# Calculated minimum optical phonon frequency, elastic constant C11, elastic constant C33 and Young's modulus of crystals of space group P-3m1 that contain sulfur

Calculated values of minimum optical phonon frequency, elastic constant C11, elastic constant C33 and Young's modulus are tabulated for 12 crystals of space group P-3m1 that contain sulfur. The method is PBE+D3(BJ) and the unnamed program.

```
crystal    min. optical phonon at Γ (cm⁻¹)  C11 (GPa)  C33 (GPa)  Young's modulus (GPa)
LiTi3S6                                 39        156       77.3                     96
Pt2SnS6                                 30        183       32.7                     81
Sn3Se2S4                                23        117       29.9                     54
HfSnS4                                  26        136       36.2                     62
ZrPtSe2S2                               23        147       44.8                     79
HfSeS                                   17        127       44.3                     65
VSnS4                                 −134        133       37.2                     63
ZrWS4                                   16        171       56.5                     64
TiSnS4                                  32        139       39.0                     64
Mo2Se3S                                 21        196       64.8                    101
Al2SeS                                  24        101       37.6                     49
ZrSnS4                                  30        132       37.2                     61
```

Mo2Se3S has the highest Young's modulus in the table (101 GPa) and Al2SeS the lowest (49 GPa). On the whole, the elastic constant C11 is higher where the Young's modulus is higher. The tendency does not hold for HfSeS and HfSnS4. Although HfSeS has the higher Young's modulus of the two (65 GPa, 62 GPa), its elastic constant C11 of 127 GPa is lower than the 136 GPa of HfSnS4. Likewise, ZrPtSe2S2 and ZrWS4 do not follow the pattern. ZrPtSe2S2 has the higher Young's modulus, 79 GPa against 64 GPa. Its elastic constant C11, however, is lower than the one obtained for ZrWS4: 147 GPa compared with 171 GPa. Compare HfSeS and ZrWS4: the Young's modulus is 65 GPa and 64 GPa, practically the same, but the elastic constant C11 is 127 GPa and 171 GPa. Any negative number among the tabulated phonon frequencies represents an imaginary frequency. Hence the structure is not stable in this arrangement.